Listed here are 18 fluorine-doped crystals that contain oxygen with their distance to the site's neighbours, substitution energy and change in volume per atom. These are calculated values, obtained with SevenNet-0 in SevenNet 0.13.0, not measurements.

| crystal | crystal structure | defect | mean distance to neighbours (Å) | substitution energy (eV) | change in volume (%) |
|---|---|---|---|---|---|
| MgCu2O3 | Pmmn | F-doped, cell of 48 atoms | 2.103 | -0.979 | 0.35 |
| CaCuO2 | P4/mmm | F-doped, cell of 32 atoms | 2.031 | -1.346 | 0.72 |
| Zr3HfO8 | I-42m | F-doped, cell of 24 atoms | 2.255 | 0.163 | 1.43 |
| MgZn6CdO8 | Cm | F-doped, cell of 32 atoms | 2.278 | -0.190 | 2.19 |
| GaIn3O6 | R3 | F-doped, cell of 40 atoms | 2.332 | -0.631 | 0.88 |
| LiAlO2 | R-3m | F-doped, −0.75% biaxial strain in the (0001) plane, cell of 28 atoms | 2.154 | 2.653 | 3.92 |
| NbNO | P2_1/c | F-doped, cell of 24 atoms | 2.224 | -0.481 | 0.41 |
| MgZnO2 | R-3m | F-doped, cell of 28 atoms | 2.294 | 1.139 | 2.67 |
| Mg2ZnO3 | P-3m1 | F-doped, +3% biaxial strain in the (0001) plane, cell of 24 atoms | 2.291 | 1.079 | 2.07 |
| CdO | rock salt | F-doped, cell of 32 atoms | 2.490 | -0.811 | 0.76 |
| CsHSO4 | P2_1/c | F-doped, cell of 28 atoms | 1.723 | 0.423 | 3.92 |
| BaSrTi2O6 | I4mm | F-doped, cell of 30 atoms | 2.230 | -0.594 | -0.78 |
| TaNbO5 | Pmc2_1 | F-doped, cell of 28 atoms | 2.297 | -0.405 | 1.55 |
| LaCuO3 | R-3c | F-doped, cell of 40 atoms | 2.108 | -1.707 | 0.82 |
| LuScAl2O6 | P-3m1 | F-doped, cell of 30 atoms | 1.921 | 0.757 | 1.09 |
| Si3SnO8 | Cmmm | F-doped, cell of 48 atoms | 2.027 | -0.389 | 0.94 |
| LaO | rock salt | F-doped, cell of 32 atoms | 2.637 | 0.745 | 0.18 |
| NbSi2BiO8 | I-4m2 | F-doped, cell of 36 atoms | 1.661 | -0.679 | 2.12 |

The distance to the site's neighbours ranges from 1.661 Å for F-doped NbSi2BiO8 to 2.637 Å for F-doped LaO. Knowing the change in volume per atom of a crystal here tells one little about its distance to the site's neighbours. The defects are neutral, and their energies are for atoms exchanged with the pure elements.